For each of 8 films with (100) faces that contain carbon, the surface energy, work function and density of states near the Fermi level were calculated with r2SCAN, using VASP 6.6.1, and are entered in the table.

| crystal | crystal structure | film | surface energy (J/m²) | work function (eV) | DOS within 0.2 eV of the Fermi level (states/eV per atom) |
|---|---|---|---|---|---|
| Nb2C(100) | Pnma | 5.4 Å | 3.24 | 3.31 | 0.930 |
| Ta2W2CN3(100) | Imm2 | 7.3 Å | 3.12 | 4.70 | 0.441 |
| Mo2SiC(100) | Pmn2_1 | 6.0 Å | 2.59 | 4.48 | 0.422 |
| ThPt2B2C(100) | I4/mmm | 5.7 Å | 2.13 | 4.28 | 0.528 |
| SiC(100) | Pmma | 6.0 Å | 1.93 | 4.40 | 0.184 |
| Hf6CN5(100) | C2/m | 20.3 Å | 1.54 | 2.07 | 0.253 |
| YC2(100) | I4/mmm | 5.4 Å | 1.37 | 3.04 | 0.364 |
| Si7C(100) | C2/m | 7.5 Å | -0.06 | 4.95 | 0.310 |

- Of all entries, Nb2C(100) shows the highest surface energy (3.24 J/m²) and Si7C(100) the lowest (-0.06 J/m²).
- Most crystals with a higher density of states near the Fermi level have a higher surface energy too, but the trend is not strict.
- Against the trend, YC2(100) has a surface energy of 1.37 J/m², lower than the 1.93 J/m² of SiC(100), even though its density of states near the Fermi level of 0.364 states/eV per atom is higher than the 0.184 states/eV per atom of SiC(100).